This table gives the ionisation energy and minimum direct gap of 11 films that contain antimony as calculated with PBE in CP2K. All calculations start from structures that were relaxed earlier with PBEsol.

```
crystal,crystal structure,film,ionisation energy (eV),minimum direct gap (eV)
GaAlSb2(11-20),P3m1,4.3 Å,5.2,1.403
Ga4InSb5(11-20),R3m,4.4 Å,4.8,1.294
GaInSbP(11-20),R3m,8.5 Å,4.8,1.099
GaInSbAs(11-20),R3m,8.6 Å,4.6,0.901
Ga2In3Sb5(100),C2,10.1 Å,4.8,0.814
AlGaInSb3(100),Imm2,8.9 Å,4.6,0.665
GaIn4SbAs4(11-20),R3m,6.5 Å,4.8,0.574
Al3Ga2Sb5(100),C2,14.5 Å,4.5,0.445
LuScNi2Sb2(11-20),R3m,4.3 Å,3.6,0.325
Bi2Sb2Te5Se(010),Cm,6.4 Å,4.6,0.214
LuNiSb(110),half-Heusler,4.4 Å,3.4,0.165
```

Crystals with a higher ionisation energy tend to have a larger minimum direct gap as well. Compare GaIn4SbAs4(11-20) with GaInSbAs(11-20): although GaIn4SbAs4(11-20) has the higher ionisation energy, 4.8 eV as opposed to 4.6 eV, its minimum direct gap (0.574 eV) is smaller than that of GaInSbAs(11-20) (0.901 eV). The tendency is broken by Bi2Sb2Te5Se(010) and Al3Ga2Sb5(100) as well. Here the higher ionisation energy belongs to Bi2Sb2Te5Se(010), 4.6 eV as opposed to 4.5 eV, whereas the minimum direct gap is smaller for Bi2Sb2Te5Se(010) (0.214 eV) than for Al3Ga2Sb5(100) (0.445 eV). Of all crystals in the table, GaAlSb2(11-20) has the largest minimum direct gap, at 1.403 eV, and LuNiSb(110) the smallest, at 0.165 eV.